### Outward shift of the neighbours and maximum shift of a host atom for point defects in crystals that contain indium

For 13 point defects in crystals that contain indium, the outward shift of the neighbours and maximum shift of a host atom were calculated in VASP with r2SCAN. The results are tabulated here.

```
crystal      crystal structure                                                       defect  mean outward shift of neighbours (Å)  max. shift of a host atom (Å)
Ga3InSb4                 P-43m                          Sb-on-Ga antisite, cell of 32 atoms                                  0.26                           0.27
Y2Sc2InN5                 R-3m                                 Sc vacancy, cell of 29 atoms                                  0.18                           0.19
ScAl2InO6                   R3            In-on-Al antisite (site 1 of 2), cell of 40 atoms                                  0.18                           0.24
GaInO3                     R3c                          In-on-Ga antisite, cell of 40 atoms                                  0.12                           0.15
InAs               zinc blende                          In-on-As antisite, cell of 32 atoms                                  0.10                           0.10
Cs2InAgBr6               Fm-3m                          Ag-on-In antisite, cell of 40 atoms                                  0.09                           0.09
La3InN                   Pm-3m                                 In vacancy, cell of 39 atoms                                  0.08                           0.08
Ga2In4As3P3                 Cm  Ga-on-As antisite (next to 3 Ga and 1 In), cell of 24 atoms                                  0.01                           0.08
AlIn5As6                  P3m1            As-on-In antisite (site 5 of 5), cell of 36 atoms                                  0.00                           0.06
In2SbAs                   P3m1                          As-on-Sb antisite, cell of 36 atoms                                 -0.13                           0.15
ScInSi2O7                   C2                    O vacancy (site 4 of 4), cell of 32 atoms                                 -0.16                           0.31
AlInAsP                   P3m1         As vacancy (next to 3 Al and 1 In), cell of 35 atoms                                 -0.22                           0.76
InBP2                      R3m                                  B vacancy, cell of 27 atoms                                 -0.28                           1.89
```

No trend links the maximum shift of a host atom to the outward shift of the neighbours among the listed crystals. For the B vacancy in InBP2 the maximum shift of a host atom is 1.89 Å, the largest maximum shift of a host atom listed. For the As-on-In antisite in AlIn5As6 it is 0.06 Å, the smallest maximum shift of a host atom listed. Of the listed crystals, 3 contain phosphorus. Their mean maximum shift of a host atom is 0.91 Å, against 0.16 Å for the remainder.